Films with (110) faces: ionisation energy and minimum direct gap

For 9 films with (110) faces, we calculated the ionisation energy and minimum direct gap with PBE+D3(BJ) in GPAW, and the results are gathered in the table below. The crystal structures used here had been relaxed beforehand with PBE.

```
crystal       crystal structure    film  ionisation energy (eV)  minimum direct gap (eV)
HgSe(110)           zinc blende   4.4 Å                    5.41                     1.15
AlSb(110)           zinc blende  13.2 Å                    4.84                     1.29
BaS(110)              rock salt   9.1 Å                    3.92                     2.22
BAs(110)            zinc blende  20.4 Å                    4.93                     1.55
InCuSe2(110)              I-42d   4.1 Å                    5.04                     1.25
LiCuH2(110)               I-42d   4.5 Å                    4.20                     2.21
SnO2(110)                rutile  10.2 Å                    7.11                     0.65
InSb(110)           zinc blende   4.7 Å                    4.80                     1.33
InP(110)            zinc blende  12.6 Å                    5.20                     1.00
```

There is a general tendency for the ionisation energy to be lower in crystals whose minimum direct gap is larger. Compare HgSe(110) with InP(110). Although the minimum direct gap of HgSe(110) (1.15 eV) is larger than that of InP(110) (1.00 eV), the ionisation energy of HgSe(110) (5.41 eV) is higher than that of InP(110) (5.20 eV). For the ionisation energy, the two extremes are SnO2(110), at 7.11 eV, and BaS(110), at 3.92 eV.